The table lists the mean nearest-neighbour distance and lattice parameter c of 9 crystals of the NiAs type, all calculated with rev-vdW-DF2 in Quantum ESPRESSO 7.5.

| crystal | mean nearest-neighbour distance (Å) | c (Å) |
|---|---|---|
| BN | 1.7603 | 4.03 |
| SiC | 2.0389 | 4.76 |
| FeS | 2.2967 | 5.07 |
| NiSe | 2.4896 | 5.19 |
| CdS | 2.7407 | 6.44 |
| GeS | 2.7365 | 6.73 |
| GeSe | 2.8435 | 6.93 |
| PbS | 2.9913 | 7.33 |
| SnSe | 3.0341 | 7.51 |

Where the mean nearest-neighbour distance is larger, the lattice parameter c is usually larger too. Compare CdS and GeS. Although the mean nearest-neighbour distance of CdS is larger (2.7407 Å against 2.7365 Å), its lattice parameter c (6.44 Å) is smaller than the 6.73 Å of GeS. The largest mean nearest-neighbour distance in the table belongs to SnSe (3.0341 Å), the smallest to BN (1.7603 Å).